# Crystals that contain zirconium: calculated electron mean free path at 300 K and Drude plasma energy

The electron mean free path at 300 K and Drude plasma energy of 8 crystals that contain zirconium are listed in the table below. All values were calculated at the r2SCAN level with the unnamed plane-wave code.

```
crystal              electron mean free path at 300 K (nm)  Drude plasma energy (eV)
ZrNi4Sn (F-43m)                                          4                     2.326
ZrTaV2Ge2 (P4mm)                                         7                     3.427
ZrTi2C3 (Immm)                                          17                     3.479
ZrVC2 (P-6m2)                                            5                     3.573
ZrS (NiAs type)                                          6                     3.712
LiZr (CsCl type)                                         3                     4.174
ZrMo2 (cubic Laves)                                     10                     5.088
ZrNbC2 (P4/mmm)                                          5                     6.022
```

For the crystals in the table, the Drude plasma energy gives no clear indication of the electron mean free path at 300 K. The Drude plasma energy of ZrTaV2Ge2 and ZrTi2C3 is almost the same (3.427 eV and 3.479 eV), but their electron mean free path at 300 K differs clearly (7 nm and 17 nm). The shortest electron mean free path at 300 K is obtained for LiZr, with 3 nm, and the longest for ZrTi2C3, with 17 nm.